**Worked example: surface energy and band gap of films with (110) faces**

Using GPAW at the r2SCAN level, we computed the surface energy and band gap of 8 films with (110) faces. The table collects these results.

```
crystal       crystal structure    film  surface energy (J/m²)  band gap (eV)
AuSn(110)             CsCl type  12.3 Å                    0.4            0.0
SrC2(110)                I4/mmm  11.6 Å                    0.4            2.1
InAs(110)           zinc blende   6.4 Å                    0.6            0.7
TiO2(110)                rutile   9.7 Å                    1.0            1.8
YIr(110)              CsCl type   9.6 Å                    1.6            0.0
HfRu(110)             CsCl type   9.1 Å                    2.5            0.0
AlN(110)            zinc blende   4.6 Å                    2.6            2.1
TiFe2Si(110)            Heusler   8.0 Å                    3.0            0.0
```

Sorting the crystals by band gap does not bring any order into the surface energy.